Listed here are 6 crystals of space group Pm that contain palladium together with their net spin moments per atom, which were obtained from PBE calculations in FLEUR. Prior to computing the properties, each structure was relaxed with PBEsol. The mean atomic mass is not a calculated result but follows directly from the chemical formula.

\begin{tabular}{lrr}
\hline
crystal & net moment per atom (μB) & mean atomic mass (u) \\
\hline
VNi2Pd3SiGe2 & 0.154 & 73.44 \\
VNi2Pd3Si2Ge & 0.162 & 68.49 \\
FeCo2Pd5 & 1.034 & 88.23 \\
FeCo2Ni2Pd3 & 1.087 & 76.29 \\
MnCo2Pd5 & 1.129 & 88.11 \\
Fe4CoPd & 2.062 & 64.79 \\
\hline
\end{tabular}

Comparing the net spin moment per atom with the mean atomic mass across the table reveals no systematic trend. At the upper end of the range of net spin moment per atom lies Fe4CoPd with 2.062 μB, and at the lower end VNi2Pd3SiGe2 with 0.154 μB.